# Crystals that contain iodine, computed minimum direct gap, effective electron mass and effective hole mass

The table lists the minimum direct gap, effective electron mass and effective hole mass of 6 crystals that contain iodine, calculated with LDA in GPAW 26.7.0. Structures: relaxed with rev-vdW-DF2 before these calculations.

```
crystal,minimum direct gap (eV),electron mass (mₑ),hole mass (mₑ)
Sn2SbS2I3 (Cmc2_1),0.51,0.2,0.78
Tl2ICl (Amm2),1.53,0.5,0.35
PbI2 (Cmce),2.09,0.3,0.79
CdSnI3Br (Cm),2.11,0.5,0.94
SnPbI4 (P2/m),1.77,0.3,0.65
In2ICl (Amm2),1.19,0.3,0.32
```

Where the minimum direct gap is larger, the effective hole mass is usually larger too. Tl2ICl runs against this: its minimum direct gap is larger than that of Sn2SbS2I3 (1.53 eV against 0.51 eV), yet its effective hole mass is smaller (0.35 mₑ against 0.78 mₑ). CdSnI3Br has the largest minimum direct gap in the table (2.11 eV), and Sn2SbS2I3 has the smallest minimum direct gap (0.51 eV).